A table of Fermi velocity and Drude plasma energy for crystals of space group P3m1

Each row is one of 10 crystals of space group P3m1, with its Fermi velocity and Drude plasma energy as calculated with PBEsol in GPAW.

```
crystal   mean Fermi velocity (×10⁵ m/s)  Drude plasma energy (eV)
TiAl2Rh                             2.08                       3.7
HfMoC                               2.18                       2.5
TiAl2Ag                             2.38                       3.7
TiAgIrRu                            2.54                       4.4
NiCuRu2                             3.16                       5.6
HfNbN                               3.60                       2.6
CuAgIrRu                            4.66                       6.2
TaNbSi                              5.24                       5.0
TaNbN                               6.49                       6.0
InAgAuPd                            8.64                       6.2
```

Broadly, crystals with a higher Fermi velocity also have a higher Drude plasma energy, though not every pair follows this. One exception is HfNbN against TiAgIrRu: HfNbN has the higher Fermi velocity (3.60 ×10⁵ m/s against 2.54 ×10⁵ m/s), yet its Drude plasma energy is lower, 2.6 eV against 4.4 eV. Nothing in the table has a Fermi velocity above that of InAgAuPd, 8.64 ×10⁵ m/s, or below that of TiAl2Rh, 2.08 ×10⁵ m/s. Split the table into the 3 crystals that contain titanium and the others, and the mean Fermi velocity is 2.33 ×10⁵ m/s for the first group and 4.85 ×10⁵ m/s for the second.